Computed density and volume per atom of crystals that contain lanthanum

The values of density and volume per atom shown here for 12 crystals that contain lanthanum come from LDA+U calculations carried out in VASP 6.6.1.

| crystal | density (g/cm³) | volume per atom (Å³) |
|---|---|---|
| LaCo3B4O12 (R32) | 5.1 | 8.905 |
| SrLaAlO4 (I4mm) | 6.2 | 12.199 |
| Li2LaAlO4 (C2/m) | 4.1 | 12.225 |
| LaTi2O6 (I-42m) | 4.9 | 12.576 |
| LaAlCu2O4 (C2/m) | 5.6 | 13.220 |
| LaTiSnO6 (I-4) | 5.6 | 13.313 |
| LaSn2O6 (I-42m) | 6.2 | 14.079 |
| LaAlAg2O4 (C2/m) | 6.5 | 14.287 |
| LaAlAu2O4 (C2/m) | 9.0 | 14.319 |
| La2O3 (P-3m1) | 7.0 | 15.552 |
| LaIn3 (Cu3Au type) | 7.9 | 25.256 |
| LaPtBi (half-Heusler) | 11.4 | 26.439 |

- On the whole, crystals with a higher density also have a larger volume per atom, though the trend is not strict.
- This does not hold for LaCo3B4O12 and Li2LaAlO4. The density of LaCo3B4O12 is higher (5.1 g/cm³ against 4.1 g/cm³), but its volume per atom of 8.905 Å³ is smaller than the 12.225 Å³ of Li2LaAlO4.
- Mean atomic mass divided by volume per atom gives the density. Using u and Å³, a factor of 1.6605 turns this into g/cm³.
- The series LaAlCu2O4 5.6 g/cm³, LaAlAg2O4 6.5 g/cm³, LaAlAu2O4 9.0 g/cm³ changes a single element down a group, and the density rises with each step.